### Crystals of four elements: maximum atomic spin moments

Below are the maximum atomic spin moments of 18 crystals of four elements. The values are results of HSE06 calculations carried out with the unnamed plane-wave code. Structural relaxation had been carried out beforehand with PBEsol. The column of mean atomic mass is derived from the formula of each crystal rather than calculated.

| crystal | structure | max. spin moment of an atom (μB) | mean atomic mass (u) |
|---|---|---|---|
| Co4Ni4CN | P4/mmm | 2.16 | 49.65 |
| Pr2TiCdO6 | Fm-3m | 1.98 | 53.81 |
| ZrRu2PbO6 | P4/mmm | 0.64 | 59.66 |
| K2Na4MnCl8 | I4/mmm | 4.48 | 33.91 |
| KYCrO3 | Imm2 | 2.81 | 38.00 |
| La2AlRuO6 | Fm-3m | 0.59 | 50.19 |
| Li2VAlO4 | Pmmn | 1.46 | 19.48 |
| LaCrAsO | P4/nmm | 2.77 | 70.46 |
| Sr2HfRuO6 | I4/m | 1.17 | 55.08 |
| BaMoP2O8 | C2/m | 1.07 | 35.27 |
| TiFe2BiO6 | R3 | 3.97 | 46.45 |
| Sr2FeTeO6 | I4/m | 3.87 | 45.47 |
| Fe6SiGeB | P-6 | 2.68 | 49.62 |
| TiV2MoO8 | Cm | 1.03 | 31.14 |
| Sr3MgFe2O6 | P4/mmm | 3.42 | 41.24 |
| Li2FeCoO4 | R-3m | 0.92 | 24.08 |
| Ca2TiMn2O8 | C2/m | 2.58 | 28.15 |
| SrCaRu2O6 | I-42m | 1.14 | 42.58 |

The maximum atomic spin moment ranges from 0.59 μB for La2AlRuO6 to 4.48 μB for K2Na4MnCl8. A clear trend of the maximum atomic spin moment with the mean atomic mass is not found for these crystals. La2AlRuO6 and Fe6SiGeB have nearly the same mean atomic mass (50.19 u and 49.62 u) but clearly different maximum atomic spin moments (0.59 μB and 2.68 μB). Separating the 4 crystals that contain ruthenium from the others gives mean maximum atomic spin moments of 0.89 μB and 2.51 μB, respectively.